The table holds calculated mean nearest-neighbour distance and net spin moment per atom. It covers 7 crystals of space group I4/mmm. The method is LDA, and the program is VASP 6.6.1. Unlike the other columns, the mean atomic mass needs no calculation. It is fixed by the formula. These calculations do not show whether each crystal can be made. Some of them exist only on paper.

```
crystal       mean atomic mass (u)  mean nearest-neighbour distance (Å)  net moment per atom (μB)
Fe3Co4Pt                     74.79                               2.3981                      1.81
Sr3Fe2O6                     42.78                               2.0524                      0.63
Ni                           58.69                               2.3704                      0.53
LaNdB8C4                     29.83                               1.7481                      0.23
Cr2WMoPb4O12                 70.23                               2.0639                      0.22
Sr4Cr2WMoO12                 46.31                               2.0525                      0.20
Sr2MnO4                      42.02                               2.0468                      0.00
```

Where the mean nearest-neighbour distance is larger, the mean atomic mass is usually higher too. Compare Ni with Cr2WMoPb4O12. The mean nearest-neighbour distance of Ni, 2.3704 Å, is larger than the 2.0639 Å of Cr2WMoPb4O12. The mean atomic mass of Ni, 58.69 u, is lower than the 70.23 u of Cr2WMoPb4O12. This goes against the tendency. The mean nearest-neighbour distance ranges from 1.7481 Å for LaNdB8C4 to 2.3981 Å for Fe3Co4Pt.